Formation energies of crystals that contain tantalum

For 10 crystals that contain tantalum, this entry gives formation energies as obtained from PBEsol calculations in Quantum ESPRESSO. Being fixed by the formula, the mean atomic mass is listed for reference and was not calculated.

```
crystal,mean atomic mass (u),formation energy (eV/atom)
TaW3C2 (P6_3/mmc),126,0.1214
Ta3VSe10 (P-4),99,-0.3350
TaW7N8 (Fmm2),99,-0.4317
TaNb3As2P2 (Pmm2),84,-0.8948
Ta3Nb2Si2C3 (Imm2),82,-0.1649
HfTaW2O8 (P-1),71,-2.4379
TaNb4P5 (P-6m2),71,-1.0837
TiTa2Nb2N5 (R-3m),67,-1.3199
TaCrN2 (P-6),65,-0.7985
TaNbO4 (I4_1md),56,-2.6499
```

- TaW3C2 shows the highest formation energy in the table (0.1214 eV/atom), while TaNbO4 shows the lowest (-2.6499 eV/atom).
- Crystals with a higher formation energy tend to have a higher mean atomic mass as well.
- Compared with HfTaW2O8, TaCrN2 has a higher formation energy, -0.7985 eV/atom against -2.4379 eV/atom. Even so, its mean atomic mass of 65 u is lower than that of HfTaW2O8, 71 u.
- Another exception is formed by Ta3Nb2Si2C3 and TaW7N8, since Ta3Nb2Si2C3 combines the higher formation energy (-0.1649 eV/atom, versus -0.4317 eV/atom for TaW7N8) with a mean atomic mass that is lower (82 u, versus 99 u).

Whether each of these crystals can actually be made is not shown by such calculations. Some of them exist only on paper.